# Calculated maximum shift of a host atom, density of states near the Fermi level and outward shift of the neighbours of point defects in crystals that contain antimony

For 14 point defects in crystals that contain antimony, we calculated the maximum shift of a host atom, density of states near the Fermi level and outward shift of the neighbours with r2SCAN, using the unnamed code, and collect the results in the following table.

```
crystal       crystal structure                                                            defect  max. shift of a host atom (Å)  DOS within 0.4 eV of the Fermi level (states/eV per atom)  mean outward shift of neighbours (Å)
Ga4Sb2AsP                    Cm                                      As vacancy, cell of 31 atoms                            2.5                                                        0.2                                 −0.66
In4SbPN2                     Cm                                       P vacancy, cell of 31 atoms                            0.7                                                        0.1                                 −0.29
GaIn2Sb3                   P3m1              Sb vacancy (next to 1 Ga and 3 In), cell of 23 atoms                            0.4                                                        0.1                                 −0.22
ZnSnSbAs                    R3m                                      Sb vacancy, cell of 27 atoms                            0.4                                                        0.2                                 −0.22
Mg6CuSb                    Amm2                               Cu-on-Sb antisite, cell of 32 atoms                            0.4                                                        0.3                                 −0.19
Ga2In2Sb3As                 R3m              Ga vacancy (next to 1 As and 3 Sb), cell of 31 atoms                            0.3                                                        0.2                                 −0.18
SnSb2Te2S2                 R-3m                                      Te vacancy, cell of 27 atoms                            0.7                                                        0.4                                 −0.10
Nb6BiSb                    Pm-3                               Nb-on-Bi antisite, cell of 32 atoms                            0.0                                                        0.7                                 −0.04
Zr6ZnSb2                  P-62m                       Zr vacancy (11-fold site), cell of 26 atoms                            0.2                                                        0.8                                 −0.03
Cu2Ag10Sn3Sb                 Pm                 Sb-on-Sn antisite (site 3 of 3), cell of 32 atoms                            0.0                                                        0.2                                  0.02
La5Sb3                 P6_3/mcm                                      Sb vacancy, cell of 31 atoms                            0.1                                                        1.0                                  0.03
NiSb                  NiAs type                                      Sb vacancy, cell of 47 atoms                            0.1                                                        0.5                                  0.05
In7Sb2As5                  Immm                        In vacancy (site 3 of 4), cell of 27 atoms                            0.1                                                        0.6                                  0.08
Al3InSbAs2P                Amm2  In-on-Al antisite (next to 2 As, 2 P and 2 Sb), cell of 32 atoms                            0.2                                                        0.3                                  0.14
```

Among the crystals in the table, the In-on-Al antisite in Al3InSbAs2P has the largest outward shift of the neighbours (0.14 Å) and the As vacancy in Ga4Sb2AsP has the smallest outward shift of the neighbours (−0.66 Å). Looking down the table, one sees that the outward shift of the neighbours mostly runs opposite to the maximum shift of a host atom: crystals with a larger maximum shift of a host atom usually have a smaller outward shift of the neighbours. A comparison of the In-on-Al antisite in Al3InSbAs2P with the Nb-on-Bi antisite in Nb6BiSb runs against this tendency: the In-on-Al antisite in Al3InSbAs2P has a larger maximum shift of a host atom (0.2 Å against 0.0 Å), and yet its outward shift of the neighbours, 0.14 Å, is larger than the −0.04 Å of the Nb-on-Bi antisite in Nb6BiSb. For the 3 crystals that contain gallium, the mean outward shift of the neighbours comes to −0.35 Å. The other crystals give a mean of −0.05 Å.